Results on maximum atomic spin moments for crystals of three elements

So far, 15 crystals of three elements have been calculated with PBEsol in VASP 6.6.1, and their maximum atomic spin moments are listed in the table. As for the mean atomic mass, it is given by the formula rather than computed.

```
crystal,mean atomic mass (u),max. spin moment of an atom (μB)
Cu3BiO4 (I-42m),57.95,0.23
V3AlO6 (Pm),27.58,2.05
BaFe2O4 (P6_322),44.72,3.35
Li2MnF6 (P-3m1),20.31,2.72
CoAu2Sn (P-6m2),142.90,1.81
Mn2BiAs (P-6m2),98.44,3.00
Gd2Se2O (Pnma),97.69,6.78
MnNF (Cmmm),29.31,3.26
Ga3FeO6 (R3),36.10,3.98
TiVO4 (P2_12_12_1),27.13,0.97
GaFe6Sn (P4/mmm),65.44,2.32
MnCrTe2 (Pmma),90.53,3.66
NbMoO5 (Amm2),38.41,0.46
NiAuO2 (R-3m),71.92,0.66
Ni2AgIr3 (P3m1),133.65,0.69
```

For maximum atomic spin moment, the range runs from 0.23 μB for Cu3BiO4 up to 6.78 μB for Gd2Se2O. Here, mean atomic mass seems unrelated to maximum atomic spin moment.